Calculations with PET-MAD-S 1.6, carried out in UPET 0.3.1, gave the density, maximum zone-centre phonon frequency without LO shift and minimum optical phonon frequency of 16 crystals of three elements shown in the table.

| crystal | structure | density (g/cm³) | max. phonon at Γ, no LO shift (cm⁻¹) | min. optical phonon at Γ (cm⁻¹) |
|---|---|---|---|---|
| PtWMo2 | Amm2 | 15.23 | 215 | 77.36 |
| InAu3Pd4 | P-3m1 | 12.11 | 195 | 31.44 |
| Ti3Cu2W | P4/mmm | 8.47 | 260 | 92.17 |
| ZrTaSi2 | Pmc2_1 | 8.43 | 445 | 111.05 |
| Ag2PtF6 | P-3m1 | 7.54 | 568 | −85.67 |
| Zr3CN2 | I4/mmm | 6.96 | 532 | 151.52 |
| TiWSi4 | Amm2 | 6.92 | 435 | 140.33 |
| Hf3SiSe8 | C2/m | 6.87 | 304 | −103.64 |
| Nb4P3C | P3m1 | 6.65 | 582 | 51.99 |
| Zr3HfSi4 | Pmm2 | 6.41 | 357 | −68.93 |
| Ga2CS | R-3m | 5.83 | 479 | 63.92 |
| Ba3Sn2Te7 | I4/mmm | 5.66 | 196 | −31.79 |
| Cr3MoO12 | P4mm | 3.31 | 1034 | −365.85 |
| GaAlP2 | R3m | 3.23 | 435 | 94.02 |
| Rb4PCl | P-6m2 | 3.14 | 167 | 32.69 |
| Al2PN | Pmc2_1 | 2.77 | 659 | 150.87 |

The minimum optical phonon frequency and the maximum zone-centre phonon frequency without LO shift did not show any consistent trend with respect to each other in this set. Of the crystals in the table, Zr3CN2 had the highest minimum optical phonon frequency (151.52 cm⁻¹) and Cr3MoO12 the lowest minimum optical phonon frequency (−365.85 cm⁻¹). Negative values in the table denote imaginary phonon frequencies, which indicated that the structure was not stable in this form.